## Crystals with the Heusler structure, volume per atom, density of states near the Fermi level and Fermi velocity

I ran r2SCAN calculations in VASP 6.6.1 on 15 crystals with the Heusler structure to get their volume per atom, density of states near the Fermi level and Fermi velocity. The table gives the results. The mean atomic mass is determined by the formula and is not a computed result.

```
crystal  volume per atom (Å³)  DOS within 0.2 eV of the Fermi level (states/eV per atom)  mean atomic mass (u)  mean Fermi velocity (×10⁵ m/s)
Cu2AuSn                  15.7                                                        0.2                   111                            11.8
LiMg2Zn                  17.7                                                        0.2                    30                            11.5
LiCd2Pt                  17.2                                                        0.3                   107                            10.8
Cu2AgGe                  14.2                                                        0.2                    77                            10.5
LiMg2Tl                  20.4                                                        0.2                    65                             7.0
Ni2AgSi                  12.3                                                        0.5                    63                             6.5
CoAu2Sn                  17.6                                                        0.5                   143                             5.3
AlGaRu2                  13.4                                                        0.8                    75                             5.2
Co2ReGe                  12.7                                                        0.3                    94                             5.2
RuWSi2                   13.2                                                        0.8                    85                             4.8
FeCo2Pt                  12.6                                                        0.8                    92                             4.3
TiZn2Co                  13.0                                                        0.5                    59                             3.6
AlOs2W                   14.3                                                        0.7                   148                             3.6
TiAlNi2                  12.5                                                        0.8                    48                             3.2
AlFe2Mo                  12.3                                                        0.8                    59                             1.8
```

Where the Fermi velocity is higher, the volume per atom tends to be larger too, with some exceptions. Compare Ni2AgSi with AlOs2W: the first has the higher Fermi velocity (6.5 ×10⁵ m/s against 3.6 ×10⁵ m/s) and still the smaller volume per atom (12.3 Å³ against 14.3 Å³). I see the same kind of exception for Cu2AuSn and LiMg2Tl. With 11.8 ×10⁵ m/s, Cu2AuSn has a higher Fermi velocity than LiMg2Tl with 7.0 ×10⁵ m/s, but its volume per atom of 15.7 Å³ is smaller than the 20.4 Å³ of LiMg2Tl. The Fermi velocity hardly differs between CoAu2Sn (5.3 ×10⁵ m/s) and AlGaRu2 (5.2 ×10⁵ m/s), while the volume per atom does, 17.6 Å³ against 13.4 Å³.